Band gap and lattice parameter a of crystals of space group I-4m2 that contain carbon

The band gap and lattice parameter a listed here for 6 crystals of space group I-4m2 that contain carbon are calculated values (PBE, VASP 6.6.1). Unlike the other columns, the mean atomic mass is fixed by the formula alone.

```
crystal  band gap (eV)   a (Å)  mean atomic mass (u)
Ge2Sn3C          0.000  4.1173                 85.57
Si5Ge4C          0.000  3.7761                 44.30
Ti4CN            0.000  4.1996                 36.25
Si6PbC7          0.691  3.1772                 32.84
Si6SnC7          1.095  3.1614                 26.52
Si6GeC7          1.360  3.1199                 23.23
```

Going down the group in Si6GeC7 1.360 eV, Si6SnC7 1.095 eV, Si6PbC7 0.691 eV, each substitution decreases the band gap. In this table, a larger lattice parameter a usually comes with a smaller band gap.